Crystals of 5 elements: density, formation energy and volume per atom

This table collects calculated density, formation energy and volume per atom for 7 crystals of 5 elements. The calculations were carried out in SevenNet with SevenNet-l3i5.

| crystal | structure | density (g/cm³) | formation energy (eV/atom) | volume per atom (Å³) |
|---|---|---|---|---|
| NiPt4WMoSi5 | Pm | 11.735 | −0.481 | 14.85 |
| SrCaHfPbO6 | F-43m | 6.886 | −2.431 | 14.69 |
| ZrHfSi2Ge4O16 | C2/m | 6.015 | −2.232 | 10.04 |
| BaSrZrTiO6 | I-4 | 5.537 | −3.161 | 13.80 |
| SrCrCdBiSe6 | F-43m | 5.451 | −0.298 | 28.48 |
| AlGa4SbAs3P | Cm | 4.690 | −0.337 | 24.20 |
| Al3GaIn2As3P3 | Cm | 4.020 | −0.418 | 24.03 |

Looking at the formation energy, the two ends of the range are SrCrCdBiSe6 at −0.298 eV/atom and BaSrZrTiO6 at −3.161 eV/atom. There is a general tendency for the formation energy to be higher where the volume per atom is larger. SrCaHfPbO6 goes against this. Its volume per atom is larger than that of ZrHfSi2Ge4O16 (14.69 Å³ against 10.04 Å³), yet its formation energy is lower (−2.431 eV/atom against −2.232 eV/atom). The 3 crystals that contain oxygen have a mean formation energy of −2.608 eV/atom, whereas the others have a mean of −0.384 eV/atom. With nearly equal volume per atom, 14.85 Å³ for NiPt4WMoSi5 and 14.69 Å³ for SrCaHfPbO6, the two crystals still have a clearly different formation energy, −0.481 eV/atom and −2.431 eV/atom.